The table lists the band gap, mean nearest-neighbour distance and density of 9 crystals with the cubic perovskite structure. All values were calculated with LAK in VASP.

```json
[
  {"crystal": "RbCaF3", "band gap (eV)": 7.22, "mean nearest-neighbour distance (Å)": 2.412, "density (g/cm³)": 3.43},
  {"crystal": "CaSnO3", "band gap (eV)": 2.85, "mean nearest-neighbour distance (Å)": 2.183, "density (g/cm³)": 5.24},
  {"crystal": "CaTiO3", "band gap (eV)": 2.50, "mean nearest-neighbour distance (Å)": 2.103, "density (g/cm³)": 3.85},
  {"crystal": "SrTiO3", "band gap (eV)": 2.40, "mean nearest-neighbour distance (Å)": 2.135, "density (g/cm³)": 4.97},
  {"crystal": "ZrSnO3", "band gap (eV)": 2.31, "mean nearest-neighbour distance (Å)": 2.268, "density (g/cm³)": 5.82},
  {"crystal": "BaTiO3", "band gap (eV)": 2.18, "mean nearest-neighbour distance (Å)": 2.190, "density (g/cm³)": 5.85},
  {"crystal": "BaMoO3", "band gap (eV)": 0.00, "mean nearest-neighbour distance (Å)": 2.218, "density (g/cm³)": 6.79},
  {"crystal": "BaRuO3", "band gap (eV)": 0.00, "mean nearest-neighbour distance (Å)": 2.213, "density (g/cm³)": 6.97},
  {"crystal": "CsCdH3", "band gap (eV)": 0.00, "mean nearest-neighbour distance (Å)": 2.373, "density (g/cm³)": 4.90}
]
```

There is a trend. A larger band gap tends to go with a lower density. The trend fails for ZrSnO3 and CsCdH3. Their band gap values are 2.31 eV and 0.00 eV. Their density values are 5.82 g/cm³ and 4.90 g/cm³. The density of ZrSnO3 is higher, although its band gap is larger. The series CaTiO3 2.50 eV, SrTiO3 2.40 eV, BaTiO3 2.18 eV changes one element down a group. The band gap decreases at each step.